# Crystals of space group R3 that contain oxygen compared by volume per atom and density

The values in the following table, the volume per atom and density of 9 crystals of space group R3 that contain oxygen, were obtained from PET-OMAD-S calculations in UPET. Only the mean atomic mass is not a calculated result. It is obtained from the formula.

```
crystal	volume per atom (Å³)	density (g/cm³)	mean atomic mass (u)
Ta3MoO6	11.09	11.00	73.48
GaIn3O6	11.93	7.10	51.02
AlIn3O6	11.57	6.71	46.74
Li2BiSbO6	11.93	6.14	44.06
LiNb2AgO6	12.08	5.45	39.66
ScAlGaInO6	10.41	5.62	35.25
AlGaO3	9.14	5.26	28.94
Li2TiMoO6	9.95	4.24	25.37
Al3GaO6	8.85	4.63	24.67
```

At 11.00 g/cm³, the density of Ta3MoO6 is the highest in the table. At the other end stands Li2TiMoO6, whose density of 4.24 g/cm³ is the lowest. Crystals with a higher mean atomic mass tend to have a higher density as well. LiNb2AgO6 and ScAlGaInO6 provide a counterexample. The mean atomic mass of LiNb2AgO6 is higher (39.66 u against 35.25 u), but the density of LiNb2AgO6 is lower (5.45 g/cm³ against 5.62 g/cm³). Although the atoms of LiNb2AgO6 are heavier, it is the less dense of the two, because they take up more room: 12.08 Å³ per atom against 10.41 Å³ for ScAlGaInO6. Since density is the mean atomic mass divided by the volume per atom, the larger volume outweighs the heavier mass.